Defect formation energy, maximum shift of a host atom and outward shift of the neighbours of scandium vacancies

So we have 14 scandium vacancies. For each, the table shows the defect formation energy, maximum shift of a host atom and outward shift of the neighbours, calculated with SevenNet-l3i5. The code was SevenNet 0.13.0.

| crystal | crystal structure | defect | defect formation energy (eV) | max. shift of a host atom (Å) | mean outward shift of neighbours (Å) |
|---|---|---|---|---|---|
| ScPd6Sb | P4/mmm | Sc vacancy, cell of 31 atoms | 4.032 | 0.03 | 0.0 |
| Sc7AlN8 | C2/m | Sc vacancy (site 1 of 4), cell of 31 atoms | 8.084 | 0.18 | 0.1 |
| Sc3InN4 | C2/m | Sc vacancy (site 2 of 4), cell of 31 atoms | 7.077 | 0.18 | 0.1 |
| ScInO3 | R-3 | Sc vacancy, cell of 39 atoms | 12.149 | 0.22 | 0.2 |
| ScAuSi | P-6m2 | Sc vacancy (site 2 of 2), cell of 23 atoms | 2.001 | 0.06 | 0.0 |
| ScTaFeCo | P4mm | Sc vacancy, cell of 31 atoms | 2.892 | 0.22 | 0.0 |
| Sc5Si3 | P6_3/mcm | Sc vacancy (15-fold site), cell of 31 atoms | 1.612 | 0.17 | 0.0 |
| Sc6AlGaC2 | P4/mmm | Sc vacancy (site 1 of 3), cell of 29 atoms | 3.520 | 0.12 | 0.0 |
| ScNiSb | half-Heusler | Sc vacancy, cell of 23 atoms | 3.699 | 0.03 | 0.0 |
| YSc4N5 | C2/m | Sc vacancy (site 2 of 2), cell of 29 atoms | 7.950 | 0.24 | 0.2 |
| YSc2N3 | C2/m | Sc vacancy (site 1 of 3), cell of 23 atoms | 9.098 | 0.15 | 0.1 |
| Sc3Al2N5 | R-3m | Sc vacancy (site 1 of 2), cell of 39 atoms | 7.376 | 0.12 | 0.1 |
| ScN | rock salt | Sc vacancy, cell of 31 atoms | 8.382 | 0.12 | 0.1 |
| ScInCu2O4 | P-3m1 | Sc vacancy, cell of 31 atoms | 10.435 | 0.28 | 0.2 |

Now group them. Crystals that contain indium: 3 of them, mean maximum shift of a host atom 0.23 Å. All the others: mean maximum shift of a host atom 0.13 Å. Put the maximum shift of a host atom next to the outward shift of the neighbours. Mostly, when one goes up, so does the other. The trend isn't perfect. Compare the Sc vacancy in ScTaFeCo with the Sc vacancy in Sc3Al2N5. Maximum shift of a host atom: 0.22 Å and 0.12 Å. Outward shift of the neighbours: 0.0 Å and 0.1 Å. So the Sc vacancy in ScTaFeCo has the larger maximum shift of a host atom, but its outward shift of the neighbours is smaller. A note on the defects. They are neutral. The energies refer to exchange of atoms with the pure elements.